Computed values for films that contain lithium: band gap, ionisation energy and electron affinity

The following table gives calculated values for 9 films that contain lithium: the band gap, ionisation energy and electron affinity, obtained with LDA in SIESTA. The geometry of each crystal was taken from a previous relaxation with PBE.

```
crystal           crystal structure                    film  band gap (eV)  ionisation energy (eV)  electron affinity (eV)
Na2LiGaAs2(110)                Cmce                   9.2 Å            0.6                   4.120                     3.5
Li2InCuP2(001)                    –  7 Å, Li at the surface            0.6                   3.461                     2.8
LiBiO3(11-20)                  R-3c                   5.5 Å            0.2                   7.122                     6.9
Li3PS4(100)                   I-42m                   8.4 Å            1.8                   5.598                     3.8
Li2TaNbO6(010)                 Amm2                   6.6 Å            3.7                   7.992                     4.2
Li3PSe2S2(100)              P-42_1m                  15.4 Å            1.9                   5.884                     4.0
Li2NbBiO6(11-20)                R-3                  10.5 Å            0.7                   7.328                     6.6
Li2Zn2AsP(11-20)                R3m                   4.1 Å            1.7                   4.367                     2.6
LiNbS3(11-20)                   R3c                  12.6 Å            0.9                   6.183                     5.3
```

The ionisation energy ranges from 3.461 eV for Li2InCuP2(001) to 7.992 eV for Li2TaNbO6(010). On the whole, the electron affinity and the ionisation energy rise together: where the electron affinity is larger, the ionisation energy is mostly higher too. An exception can be seen in LiBiO3(11-20) and Li2TaNbO6(010). With an electron affinity of 6.9 eV against 4.2 eV, LiBiO3(11-20) has the larger electron affinity, and still its ionisation energy is lower: 7.122 eV against 7.992 eV for Li2TaNbO6(010). The 3 crystals that contain oxygen have a mean ionisation energy of 7.481 eV. For the others, the mean is 4.936 eV.